I calculated the work function and mean nearest-neighbour distance of 14 single layers with r2SCAN+SOC in the unnamed plane-wave code, and the results are in the table below.

| crystal | work function (eV) | mean nearest-neighbour distance (Å) |
|---|---|---|
| TaO2 | 6.92 | 2.07 |
| NbMoS4 | 6.18 | 2.43 |
| NbSnS4 | 6.14 | 2.51 |
| ZrSnSe4 | 6.12 | 2.70 |
| NbWS4 | 6.07 | 2.42 |
| TaWMoS6 | 5.90 | 2.41 |
| In2Te3 | 5.54 | 2.93 |
| NbWSe4 | 5.49 | 2.55 |
| ZrSnTe4 | 5.47 | 2.92 |
| TaS2 | 5.14 | 2.47 |
| NbWTe4 | 5.00 | 2.75 |
| TiTe2 | 4.95 | 2.78 |
| ReSeS | 4.57 | 2.42 |
| ReMoS4 | 4.53 | 2.38 |

In this table, the mean nearest-neighbour distance and the work function are not related in any clear way. TaO2 has the largest work function in the table, 6.92 eV, and ReMoS4 the smallest, 4.53 eV.